This report covers 15 crystals that contain manganese. Their maximum atomic spin moments were obtained from r2SCAN calculations carried out with GPAW 26.7.0. We did not relax the structures with the same method. They had been relaxed with PBEsol before these calculations. The mean atomic mass in the table is not a result of the calculations but follows directly from the formula.

\begin{tabular}{lrrr}
\hline
crystal & structure & max. spin moment of an atom (μB) & mean atomic mass (u) \\
\hline
Mn2AlB2 & Cmmm & 0.5 & 31.70 \\
MnSi & P2\_13 & 2.1 & 41.51 \\
MnNiO3 & R-3 & 2.7 & 32.33 \\
Mn6GaInC2 & Fm-3m & 2.7 & 53.82 \\
Mn4GaCo2Si & P-4m2 & 2.7 & 54.43 \\
BaMnO3 & R-3m & 2.8 & 48.05 \\
Mn3InC & Pm-3m & 2.9 & 58.33 \\
MnIr3 & Cu3Au type & 3.0 & 157.90 \\
Cs2MnH6 & Fm-3m & 3.1 & 36.31 \\
MnInNi2 & Heusler & 3.7 & 71.79 \\
Mg2Mn3AlTe8 & R-3m & 3.9 & 90.09 \\
RbMnTe2 & I-4m2 & 4.0 & 98.90 \\
MnTe & NiAs type & 4.0 & 91.27 \\
MnCdTe2 & Cm & 4.2 & 105.64 \\
Mn2GaAgTe4 & I-42m & 4.3 & 99.73 \\
\hline
\end{tabular}

In the maximum atomic spin moment column the two ends are Mn2GaAgTe4 and Mn2AlB2: Mn2GaAgTe4 has the largest maximum atomic spin moment with 4.3 μB, and Mn2AlB2 the smallest maximum atomic spin moment with 0.5 μB. Most crystals with a higher mean atomic mass also show a larger maximum atomic spin moment, but this holds as a tendency rather than a rule. Compare Mn4GaCo2Si with Cs2MnH6. Although Mn4GaCo2Si has a higher mean atomic mass (54.43 u versus 36.31 u), its maximum atomic spin moment is smaller (2.7 μB versus 3.1 μB). MnIr3 and MnTe do not follow the tendency either. With 157.90 u for MnIr3 and 91.27 u for MnTe, the mean atomic mass is higher for MnIr3, while the maximum atomic spin moment is smaller for MnIr3, at 3.0 μB against 4.0 μB.